Volume per atom, Fermi velocity and density across crystals that contain nickel

This entry collects the volume per atom, Fermi velocity and density of 13 crystals that contain nickel. All values come from PBEsol calculations run in GPAW.

| crystal | structure | volume per atom (Å³) | mean Fermi velocity (×10⁵ m/s) | density (g/cm³) |
|---|---|---|---|---|
| NiO | zinc blende | 10.70 | 2.6 | 5.80 |
| TiNi | Cmcm | 13.28 | 2.1 | 6.66 |
| LiNi2Ge | Heusler | 11.07 | 4.8 | 7.38 |
| NiPdSiGe | Pmm2 | 13.45 | 6.5 | 8.20 |
| Zr2NiAg | P4/mmm | 17.31 | 4.0 | 8.37 |
| Fe3Ni | Cmmm | 11.03 | 2.8 | 8.52 |
| NiSn | R-3m | 16.42 | 5.3 | 8.97 |
| CoNi2Cu | F-43m | 10.75 | 1.9 | 9.26 |
| NiMo | WC type | 12.97 | 4.4 | 9.90 |
| Ni2RuGe | Heusler | 12.03 | 1.7 | 10.05 |
| CoNi2Ru | F-43m | 11.46 | 1.6 | 10.05 |
| NiIrSi | half-Heusler | 13.83 | 3.6 | 11.16 |
| AlNiRuW | F-43m | 13.25 | 2.9 | 11.61 |

Plotted against each other, the Fermi velocity and the density of these crystals scatter without a clear trend. Taking only the 3 crystals that contain ruthenium, the density averages 10.57 g/cm³, whereas the others average 8.42 g/cm³.